**Crystals of space group Cm that contain selenium: band gap and volume per atom**

This table covers 9 crystals of space group Cm that contain selenium. Listed are band gap and volume per atom, calculated at the PBE level with VASP 6.6.1. Mean atomic mass comes directly from the chemical formula, not from the calculations.

```
crystal      mean atomic mass (u)  band gap (eV)  volume per atom (Å³)
Cd2Hg2Te3Se                135.97          0.000                  35.0
Bi2SeC                     127.24          0.000                  23.3
Cd3Te2Se                   111.90          0.320                  34.0
CdSnTeSe                   109.42          0.000                  29.3
Cs5AgSe2S                  106.94          0.861                  46.1
Lu4Se3O3                    98.48          1.765                  19.9
ScAlGaInSe6                 73.03          0.594                  24.3
Mg5MnTe4Se2                 70.40          1.709                  31.3
Zn5Se2S3                    58.10          1.544                  21.5
```

Band gap generally runs against mean atomic mass: crystals whose mean atomic mass is higher mostly have a smaller band gap. Lu4Se3O3 and Zn5Se2S3 do not fit this pattern. Mean atomic mass is higher for Lu4Se3O3 (98.48 u against 58.10 u), while its band gap is larger (1.765 eV against 1.544 eV). The 3 entries that contain cadmium have an average band gap of 0.107 eV, compared with 1.079 eV for all other entries.